**Table of volume per atom, band gap and density, crystals that contain titanium**

The table holds calculated volume per atom, band gap and density of 8 crystals that contain titanium. Method: r2SCAN0. Program: the unnamed code. The mean atomic mass comes from the formula, not from the calculations.

```json
[
  {"crystal": "TiSnO4", "structure": "I4_1md", "mean atomic mass (u)": 38.4, "volume per atom (Å³)": 10.993, "band gap (eV)": 4.62, "density (g/cm³)": 5.805},
  {"crystal": "Sr2TiPtO6", "structure": "I4/m", "mean atomic mass (u)": 51.4, "volume per atom (Å³)": 11.821, "band gap (eV)": 3.72, "density (g/cm³)": 7.223},
  {"crystal": "SrCaTiPtO6", "structure": "I-4", "mean atomic mass (u)": 46.7, "volume per atom (Å³)": 11.503, "band gap (eV)": 3.67, "density (g/cm³)": 6.736},
  {"crystal": "Ca2TiPtO6", "structure": "I4/m", "mean atomic mass (u)": 41.9, "volume per atom (Å³)": 11.173, "band gap (eV)": 3.63, "density (g/cm³)": 6.229},
  {"crystal": "TiZnCuAgS4", "structure": "I-4", "mean atomic mass (u)": 51.6, "volume per atom (Å³)": 20.343, "band gap (eV)": 2.60, "density (g/cm³)": 4.213},
  {"crystal": "TiPtGe", "structure": "half-Heusler", "mean atomic mass (u)": 105.2, "volume per atom (Å³)": 17.181, "band gap (eV)": 2.47, "density (g/cm³)": 10.167},
  {"crystal": "Ti2PdPtGe2", "structure": "P-4m2", "mean atomic mass (u)": 90.4, "volume per atom (Å³)": 17.047, "band gap (eV)": 1.90, "density (g/cm³)": 8.807},
  {"crystal": "TiPdGe", "structure": "half-Heusler", "mean atomic mass (u)": 75.6, "volume per atom (Å³)": 16.903, "band gap (eV)": 1.75, "density (g/cm³)": 7.431}
]
```

Sorted by density, the crystals show a mostly rising mean atomic mass. A crystal with a higher density usually has a higher mean atomic mass. SrCaTiPtO6 and TiZnCuAgS4 break the trend. The density is higher for SrCaTiPtO6 (6.736 g/cm³) than for TiZnCuAgS4 (4.213 g/cm³). The mean atomic mass is lower for SrCaTiPtO6 (46.7 u) than for TiZnCuAgS4 (51.6 u). Volume per atom: 20.343 Å³ for TiZnCuAgS4, 11.503 Å³ for SrCaTiPtO6. This difference outweighs the heavier atoms of TiZnCuAgS4. So TiZnCuAgS4 is less dense. Density is mean atomic mass over volume per atom. 3 crystals contain germanium. Their mean density is 8.802 g/cm³. For the others it is 6.041 g/cm³. TiPtGe has the highest density in the table, 10.167 g/cm³. The lowest density belongs to TiZnCuAgS4, with 4.213 g/cm³.